**Calculated maximum zone-centre phonon frequency without LO shift and minimum optical phonon frequency of crystals of space group Pm that contain sulfur**

Below are 10 crystals of space group Pm that contain sulfur with their maximum zone-centre phonon frequency without LO shift and minimum optical phonon frequency. All values come from SevenNet-0 calculations run in SevenNet.

| crystal | max. phonon at Γ, no LO shift (cm⁻¹) | min. optical phonon at Γ (cm⁻¹) |
|---|---|---|
| Cd2SeSO8 | 1082.31 | 58 |
| ZnBe3SO3 | 882.95 | 100 |
| BaTiSO2 | 750.05 | 59 |
| Mg3Zn2CdS6 | 338.25 | 55 |
| MgZn4Hg3S8 | 327.97 | 27 |
| Mg4Te2SeS | 313.63 | 48 |
| Cd4Hg4SeS7 | 269.87 | 17 |
| Zn4Te2SeS | 235.26 | 37 |
| Cd4Te2SeS | 225.59 | 26 |
| Hg4Se3S | 223.35 | 11 |

ZnBe3SO3 has the highest minimum optical phonon frequency, at 100 cm⁻¹. Hg4Se3S has the lowest, at 11 cm⁻¹. Sorting by maximum zone-centre phonon frequency without LO shift roughly sorts by minimum optical phonon frequency too: a higher maximum zone-centre phonon frequency without LO shift mostly goes with a higher minimum optical phonon frequency.

An exception appears with Cd2SeSO8, whose maximum zone-centre phonon frequency without LO shift of 1082.31 cm⁻¹ exceeds that of ZnBe3SO3 (882.95 cm⁻¹). Its minimum optical phonon frequency, 58 cm⁻¹, is nevertheless lower than that of ZnBe3SO3, 100 cm⁻¹. Among the 3 crystals that contain oxygen, the minimum optical phonon frequency averages 72 cm⁻¹. The other crystals average 32 cm⁻¹.